Below you will find 10 crystals that contain sulfur, together with their band gap, effective hole mass and density. These numbers were calculated using SIESTA 5.4.2 and PBEsol+D3.

```
crystal,band gap (eV),hole mass (mₑ),density (g/cm³)
Mg5Se2S3 (R3m),2.702,0.7,2.6
BaB2S4 (Cc),2.380,1.3,3.4
Mg4CdSe4S (Imm2),2.254,0.5,3.6
ZnCd3SeS3 (R3m),1.265,0.3,5.2
Al2SeS (R3m),1.118,0.5,3.0
Al4Te2SeS (P3m1),0.734,0.3,3.7
Ca6Si2SO (C2/m),0.547,0.2,2.5
SnSeS (P3m1),0.489,0.5,5.4
In4Se3S (C2/m),0.404,0.1,5.4
GaIn3Se3S (P3m1),0.330,0.1,5.3
```

Broadly speaking, where the band gap is larger, the effective hole mass is larger as well. Compared with SnSeS, ZnCd3SeS3 has the larger band gap (1.265 eV against 0.489 eV), yet its effective hole mass of 0.3 mₑ is smaller than the 0.5 mₑ of SnSeS. The largest band gap in this table is that of Mg5Se2S3, 2.702 eV, while the smallest is that of GaIn3Se3S, 0.330 eV.

It is worth remembering that not all of these crystals need to be makeable, and calculations of this kind cannot tell us which are. Some exist only on paper.